Films that contain cadmium compared by band gap, mean nearest-neighbour distance and electron affinity

The following table gathers the band gap, mean nearest-neighbour distance and electron affinity of 11 films that contain cadmium. All values come from calculations with r2SCAN, carried out in VASP.

```
crystal           crystal structure    film  band gap (eV)  mean nearest-neighbour distance (Å)  electron affinity (eV)
MgCd2Te2Se(010)                  Cm   9.0 Å            2.3                               2.6471                   3.671
Zn2CdSeS2(11-20)               P3m1   5.9 Å            2.4                               2.3473                   3.668
CdHgSeS(11-20)                 P3m1   4.2 Å            2.1                               2.4942                   3.898
Cd2SeS(11-20)                  P3m1   4.2 Å            2.7                               2.5002                   3.627
CdO(110)                zinc blende   9.0 Å            0.7                               2.1529                   5.041
CdAg2SiTe4(100)               I-42m  15.7 Å            1.0                               2.6147                   4.586
CdHgS2(100)                  Pmn2_1   4.2 Å            2.2                               2.4607                   3.931
CdHg4S5(100)                   Imm2   4.2 Å            1.6                               2.4717                   4.185
Mg3ZnCd2Te6(010)                 Cm   6.8 Å            2.3                               2.7169                   3.314
Cd2PCl(11-20)                  P3m1   8.6 Å            1.2                               2.5049                   4.300
CaCd2C3N6(010)                 C2/m  10.7 Å            2.9                               1.5011                   2.577
```

The table suggests that the band gap generally runs against the electron affinity: crystals whose electron affinity is larger mostly have a band gap that is smaller. The tendency does not hold for Zn2CdSeS2(11-20) and Mg3ZnCd2Te6(010). With a larger electron affinity (3.668 eV against 3.314 eV), Zn2CdSeS2(11-20) still has a larger band gap (2.4 eV against 2.3 eV). For the 4 crystals that contain selenium, the mean band gap is 2.4 eV, and for all the others it is 1.7 eV.